Calculations with GPAW at the PBEsol level yielded the band gaps reported below for 17 crystals of space group Amm2 that contain lead. The geometries were taken from earlier relaxations performed with PBE. Unlike the other columns, the mean atomic mass was obtained from the formula rather than from the calculations.

```
crystal        band gap (eV)  mean atomic mass (u)
Al13Co2Pb              0.000                    42
SrTi2PbO6              2.220                    49
Ba2Ti4SnPbO12          1.658                    49
Sr2TiPbO6              0.917                    53
SrZr2PbO6              3.405                    57
BaCu2PbO4              0.000                    67
TiSnPb2O6              1.968                    68
PbZrO3                 2.558                    69
LaNbPb2O6              2.634                    74
SrHf2PbO6              3.396                    75
ZrHfPb2O6              2.552                    78
YTaPb2O6               2.716                    78
LaTaPb2O6              2.538                    83
TaPb2BiO6              1.723                    90
CaZrGa2Pb2             0.000                   114
SrZrGa2Pb2             0.000                   122
BaZrGa2Pb2             0.000                   130
```

Comparing the band gap with the mean atomic mass, we find no clear trend in this table. Averaged over the 13 crystals that contain oxygen, the band gap is 2.176 eV, compared with 0.000 eV for the others.